The following table gives the volume per atom and formation energy of 12 crystals that contain niobium. The values are results of PBE+U calculations carried out in VASP. Unlike the other quantities, the mean atomic mass requires no calculation beyond the formula.

```
crystal	structure	volume per atom (Å³)	mean atomic mass (u)	formation energy (eV/atom)
Li2NbNi3O8	P6_3mc	10.3	29	-1.80
NbCr3Ag2O8	R-3m	12.5	42	-2.01
NbMn7O12	Cm	11.3	33	-2.12
NbNiO3	P1	11.4	40	-2.12
Nb2Mn2NiO8	C2/c	11.9	37	-2.47
Nb2Mn2CoO8	C2/c	12.0	37	-2.47
KNb3Mn2O10	P4/mmm	14.7	37	-2.57
TaNbMn2O7	Cmc2_1	12.8	45	-2.70
LiNb2VO8	Pmmn	13.4	31	-2.74
Mg2Nb2Mn2O9	P-3c1	11.7	33	-2.83
Sr3Nb2CoO9	C2	13.4	43	-3.04
RbGdNb2O7	P4/mmm	15.7	49	-3.12
```

The volume per atom and the formation energy broadly run against each other: crystals whose volume per atom is larger mostly have a lower formation energy. The tendency fails for NbCr3Ag2O8 relative to Mg2Nb2Mn2O9: the volume per atom is larger for NbCr3Ag2O8 (12.5 Å³, as against 11.7 Å³), whereas the formation energy is higher (-2.01 eV/atom, as against -2.83 eV/atom). RbGdNb2O7 shows the largest volume per atom in the table (15.7 Å³), Li2NbNi3O8 the smallest (10.3 Å³).